### Formation energy and band gap for crystals of space group I-4 that contain selenium: calculated values

Below, the formation energy and band gap are listed for 6 crystals of space group I-4 that contain selenium. These values were obtained from calculations with r2SCAN+SOC in the unnamed plane-wave code.

| crystal | formation energy (eV/atom) | band gap (eV) |
|---|---|---|
| TlCu2BSe4 | -0.2051 | 0.20 |
| InCu2BSe4 | -0.3436 | 0.91 |
| GaCu2BSe4 | -0.3684 | 1.26 |
| AlCu2BSe4 | -0.4538 | 1.80 |
| MgCuAgSiSe4 | -0.6150 | 1.10 |
| HfZnCu2Se4 | -0.7459 | 1.28 |

The formation energy ranges from -0.7459 eV/atom for HfZnCu2Se4 to -0.2051 eV/atom for TlCu2BSe4. Where the formation energy is higher, the band gap is mostly smaller. Against this tendency, GaCu2BSe4 has a higher formation energy than MgCuAgSiSe4 (-0.3684 eV/atom against -0.6150 eV/atom) and still a larger band gap (1.26 eV against 1.10 eV).